Net spin moments per atom of crystals of space group R-3m

For 9 crystals of space group R-3m, the net spin moments per atom were calculated with r2SCAN. The calculations were done in VASP. The table shows the results. These calculations start from structures that had already been relaxed with PBE+U. The mean atomic mass is not a calculated result. It follows directly from the chemical formula.

```
crystal      mean atomic mass (u)  net moment per atom (μB)
Ba2CrTeO6                      55                      0.00
Cs4SrFe3F12                    51                      0.20
Cs4CaFe3F12                    48                      0.20
Cs4MgFe3F12                    48                      0.20
Mn3ZnAg2O8                     41                      0.64
Cs2FeS2O8                      40                      0.00
Li4Fe3BiO8                     33                      0.31
Na3MnFe3O8                     28                      0.80
Li4MgCr3O8                     21                      0.50
```

The mean net spin moment per atom differs between two groups. It is 0.15 μB for the 4 crystals that contain caesium. It is 0.45 μB for the others. The columns for mean atomic mass and net spin moment per atom show a trend. The net spin moment per atom mostly decreases as the mean atomic mass increases. Comparing Cs4SrFe3F12 and Cs2FeS2O8 shows an exception. The mean atomic mass is higher for Cs4SrFe3F12 (51 u) than for Cs2FeS2O8 (40 u). The net spin moment per atom, however, is larger for Cs4SrFe3F12 (0.20 μB) than for Cs2FeS2O8 (0.00 μB). Mn3ZnAg2O8 and Li4Fe3BiO8 are another exception. Mn3ZnAg2O8 has the higher mean atomic mass, with 41 u against 33 u. Still, its net spin moment per atom of 0.64 μB is larger than the 0.31 μB of Li4Fe3BiO8.

Some of these crystals exist only on paper. Calculations like ours cannot show whether all of them can be made.